Values of density of states near the Fermi level and maximum atomic spin moment across point defects in crystals that contain molybdenum

For this entry we calculated the density of states near the Fermi level and maximum atomic spin moment of 9 point defects in crystals that contain molybdenum, using PBE+D3(BJ) as implemented in GPAW.

```
crystal   crystal structure                                            defect  DOS within 0.4 eV of the Fermi level (states/eV per atom)  max. spin moment of an atom (μB)
VMoTeS3                P3m1  Te-on-S antisite (site 3 of 3), cell of 24 atoms                                                        0.4                              0.71
ReMo3S8                Pmm2                        Fe-doped, cell of 24 atoms                                                        0.4                              1.95
VMoTe2S2               P3m1                  H interstitial, cell of 25 atoms                                                        0.3                              0.54
TaMoS4                P-6m2                         V-doped, cell of 24 atoms                                                        0.3                              0.84
NbMo3S8                Pmm2                        Fe-doped, cell of 24 atoms                                                        0.4                              1.20
VMoS4                 P-6m2                        Fe-doped, cell of 24 atoms                                                        0.2                              0.13
VW2MoS8                P3m1                                          3.12% Sb                                                        0.2                              0.68
VMoSeS3                P3m1                        Fe-doped, cell of 24 atoms                                                        0.2                              0.00
NbMoS4                P-6m2                        Fe-doped, cell of 24 atoms                                                        0.5                              1.23
```

Of all the entries, Fe-doped ReMo3S8 has the largest maximum atomic spin moment, at 1.95 μB, and Fe-doped VMoSeS3 has the smallest, at 0.00 μB. Crystals with a larger maximum atomic spin moment tend to have a higher density of states near the Fermi level as well, though this is a tendency and not a strict rule. An exception to watch for is Fe-doped ReMo3S8. Its maximum atomic spin moment of 1.95 μB is above the 1.23 μB of Fe-doped NbMoS4, and still its density of states near the Fermi level (0.4 states/eV per atom) is lower than that of Fe-doped NbMoS4 (0.5 states/eV per atom). The mean maximum atomic spin moment is 0.41 μB among the 5 crystals that contain vanadium and 1.30 μB among the rest.